The table lists gap between filled and empty levels, distance to the site's neighbours and change in volume per atom for 15 antimony-doped crystals that contain arsenic, calculated with PBE in VASP.

| crystal | crystal structure | defect | gap between filled and empty levels (eV) | mean distance to neighbours (Å) | change in volume (%) |
|---|---|---|---|---|---|
| AlGa4As4P | R3m | Sb-doped, cell of 30 atoms | 0.319 | 2.6155 | 1.66 |
| Al3InAs3P | R3m | Sb-doped, cell of 48 atoms | 0.885 | 2.6439 | 1.07 |
| Ga3In3As2P4 | P3m1 | Sb-doped, cell of 36 atoms | 0.000 | 2.7654 | 1.38 |
| GaInAsP | Pm | Sb-doped, cell of 24 atoms | 0.000 | 2.7317 | 2.07 |
| Al4In3As2P5 | Cm | Sb-doped, cell of 28 atoms | 0.809 | 2.7156 | 1.57 |
| AlGa2As3 | C222 | Sb-doped, cell of 24 atoms | 0.453 | 2.6253 | 2.15 |
| Al5GaAs3P3 | Cm | Sb-doped, cell of 24 atoms | 1.120 | 2.6014 | 2.07 |
| In4AsP3 | Amm2 | Sb-doped, cell of 32 atoms | 0.026 | 2.7823 | 1.55 |
| AlGa2InAs4 | R3m | Sb-doped, cell of 32 atoms | 0.000 | 2.6353 | 1.57 |
| RbLaAl2As2 | Pm | Sb-doped, cell of 24 atoms | 0.302 | 2.8507 | 1.23 |
| Ga5AsP4 | I-4 | Sb-doped, cell of 40 atoms | 1.194 | 2.6049 | 1.19 |
| GaAs | zinc blende | Sb-doped, cell of 32 atoms | 0.079 | 2.6292 | 1.53 |
| In2AsP | P-4m2 | Sb-doped, cell of 32 atoms | 0.000 | 2.7992 | 1.36 |
| Al3Ga3As2P4 | Pmm2 | Sb-doped, cell of 24 atoms | 1.100 | 2.5978 | 2.15 |
| AlAs | zinc blende | Sb-doped, cell of 54 atoms | 1.436 | 2.6216 | 0.98 |

As a rule, the distance to the site's neighbours is smaller in crystals whose gap between filled and empty levels is larger. Sb-doped RbLaAl2As2 and Sb-doped AlGa2InAs4 go against this tendency. Sb-doped RbLaAl2As2 has the larger gap between filled and empty levels (0.302 eV against 0.000 eV), yet its distance to the site's neighbours is larger: 2.8507 Å against 2.6353 Å. The 9 crystals that contain gallium have a mean distance to the site's neighbours of 2.6452 Å. The others average 2.7355 Å. Distance to the site's neighbours ranges from 2.5978 Å for Sb-doped Al3Ga3As2P4 to 2.8507 Å for Sb-doped RbLaAl2As2.